### Calculated electron affinity, minimum direct gap and ionisation energy of films with (100) faces

For 17 films with (100) faces, the electron affinity, minimum direct gap and ionisation energy were calculated in GPAW with HSE06@PBE. The results are tabulated here. All structures had been relaxed with PBE prior to the calculations.

| crystal | crystal structure | film | electron affinity (eV) | minimum direct gap (eV) | ionisation energy (eV) |
|---|---|---|---|---|---|
| Al2Ga3AsP4(100) | Imm2 | 5.9 Å | 4.8 | 1.40 | 5.9 |
| KMgSb(100) | P4/nmm | 4.8 Å | 1.9 | 1.61 | 3.5 |
| SrAgSeF(100) | P4/nmm | 4.2 Å | 3.1 | 1.95 | 5.1 |
| InAlN2(100) | Pna2_1 | 8.6 Å | 4.1 | 2.13 | 6.1 |
| CdSnO3(100) | C2/m | 11.6 Å | 6.1 | 2.16 | 8.2 |
| Na2HgO2(100) | I4/mmm | 6.9 Å | 2.1 | 2.43 | 4.5 |
| Al2GaAsN2(100) | P2_1 | 10.3 Å | 3.6 | 2.72 | 5.9 |
| PbSbBrO2(100) | I4mm | 7.9 Å | 3.3 | 2.88 | 6.2 |
| Al3AsP2(100) | Pmn2_1 | 3.9 Å | 3.4 | 3.13 | 6.4 |
| Li3PS4(100) | I-42m | 14.0 Å | 3.4 | 3.14 | 6.5 |
| Cs2SnCl6(100) | Fm-3m | 7.6 Å | 4.0 | 4.20 | 8.2 |
| SiGeO4(100) | Cmmm | 9.2 Å | 5.0 | 4.22 | 9.2 |
| ZrGeO4(100) | I-4m2 | 5.8 Å | 3.5 | 4.29 | 7.7 |
| Mg2ClF3(100) | – | 9 Å, Cl at the surface | 3.5 | 4.69 | 8.2 |
| MgH2(100) | rutile | 9.0 Å | 2.3 | 4.88 | 6.9 |
| SrI2(100) | Pnma | 6.3 Å | 2.1 | 4.91 | 7.0 |
| ZrO2(100) | – | 7 Å, O at the surface | 3.2 | 5.58 | 8.7 |

SiGeO4(100) has the highest ionisation energy in the table (9.2 eV), and KMgSb(100) has the lowest ionisation energy (3.5 eV). In most cases, the ionisation energy is higher where the minimum direct gap is larger. Li3PS4(100) has a larger minimum direct gap than CdSnO3(100) (3.14 eV against 2.16 eV). Its ionisation energy is nevertheless lower: 6.5 eV against 8.2 eV.